I ran SevenNet-0 calculations in SevenNet 0.13.0 for 15 crystals of three elements, and the table collects their mean nearest-neighbour distance and density. The mean atomic mass column comes from the chemical formula alone.

```
crystal          structure  mean nearest-neighbour distance (Å)  mean atomic mass (u)  density (g/cm³)
Y2In8Co             P4/mmm                                 3.01                 105.0              7.4
ZrHf5N6               C2/m                                 2.25                  89.0             12.5
Ag3AsS3               C2/c                                 2.39                  70.7              5.2
CaCu2Ge2            I4/mmm                                 2.60                  62.5              5.9
Ba2TeO5               C2/c                                 2.13                  60.3              6.0
Al3NiRh2            P4/mmm                                 2.57                  57.6              7.3
ZrSnO3    cubic perovskite                                 2.27                  51.6              5.8
LuAlO3                Imma                                 1.96                  50.0              8.2
SrCu2O3               Cmmm                                 2.03                  43.8              5.3
Rb2RuF6              P-3m1                                 2.20                  42.9              4.1
AlInO3            P6_3/mmc                                 1.96                  38.0              5.6
Ti4CO               I4_1md                                 2.08                  36.6              4.8
Y2Mn2O7              Fd-3m                                 2.01                  36.3              5.2
SnSiO4                 I-4                                 1.69                  35.1              3.1
Li2NbO2              P-3m1                                 1.93                  27.8              5.0
```

On the whole, mean nearest-neighbour distance rises with mean atomic mass in this table, with some exceptions. LuAlO3 does not fit the trend. Compared with Ti4CO, its mean atomic mass is higher (50.0 u against 36.6 u), while its mean nearest-neighbour distance is smaller (1.96 Å against 2.08 Å). The largest mean nearest-neighbour distance in the table belongs to Y2In8Co (3.01 Å), the smallest to SnSiO4 (1.69 Å).